Computed formation energy, mean nearest-neighbour distance and density across crystals of space group Cm

Collected here are the formation energy, mean nearest-neighbour distance and density of 19 crystals of space group Cm, as obtained from PET-OMAD-S calculations in UPET 0.3.1. The mean atomic mass follows from the chemical formula alone and is not a result of the calculations.

| crystal | formation energy (eV/atom) | mean atomic mass (u) | mean nearest-neighbour distance (Å) | density (g/cm³) |
|---|---|---|---|---|
| HfGeSn2As4 | 0.0475 | 98.5 | 2.504 | 5.8 |
| Si2Ge9Sn | 0.0319 | 69.0 | 2.440 | 5.0 |
| Al6Ga4InBSb12 | -0.0451 | 84.5 | 2.579 | 5.0 |
| Ga4PN3 | -0.0689 | 44.0 | 1.821 | 5.4 |
| GaB5As3N3 | -0.0970 | 32.5 | 1.722 | 5.1 |
| Bi3SbTe5Se | -0.2168 | 146.6 | 3.008 | 7.6 |
| GaIn2AsP2 | -0.2393 | 72.7 | 2.453 | 4.9 |
| ZnBeHgTe3 | -0.2792 | 109.6 | 2.531 | 6.6 |
| Pd8Ge4SnPb3 | -0.4263 | 117.6 | 2.580 | 10.9 |
| NaAsSe2 | -0.4856 | 64.0 | 2.488 | 4.4 |
| Hf2SiGe3N8 | -0.6839 | 51.1 | 1.936 | 7.8 |
| Y3AlGaIn3N8 | -0.7499 | 51.2 | 2.241 | 6.9 |
| Na2MgSnSe3S | -0.8552 | 57.2 | 2.547 | 3.3 |
| TaNbWP3 | -0.8773 | 91.8 | 2.475 | 10.1 |
| Mg4Zn2Te3S3 | -0.8856 | 58.9 | 2.466 | 3.7 |
| K4Sb3Br3 | -0.9555 | 76.1 | 3.053 | 3.5 |
| Mg2TeS | -1.0829 | 52.1 | 2.541 | 3.2 |
| Mg5HgSe2S4 | -1.1595 | 50.7 | 2.475 | 3.5 |
| Sc4AlInN6 | -1.5251 | 33.8 | 2.180 | 5.1 |

K4Sb3Br3 has the largest mean nearest-neighbour distance in the table, 3.053 Å, and GaB5As3N3 the smallest mean nearest-neighbour distance, 1.722 Å. Where the mean nearest-neighbour distance is larger, the mean atomic mass is mostly higher too. For Na2MgSnSe3S and TaNbWP3 the tendency does not hold. With 2.547 Å, the mean nearest-neighbour distance of Na2MgSnSe3S is larger than the 2.475 Å of TaNbWP3, yet its mean atomic mass, 57.2 u, is lower than 91.8 u. For ZnBeHgTe3, the mean nearest-neighbour distance is 2.531 Å and the mean atomic mass is 109.6 u. For Na2MgSnSe3S, the mean nearest-neighbour distance is nearly the same at 2.547 Å, while the mean atomic mass is clearly different at 57.2 u.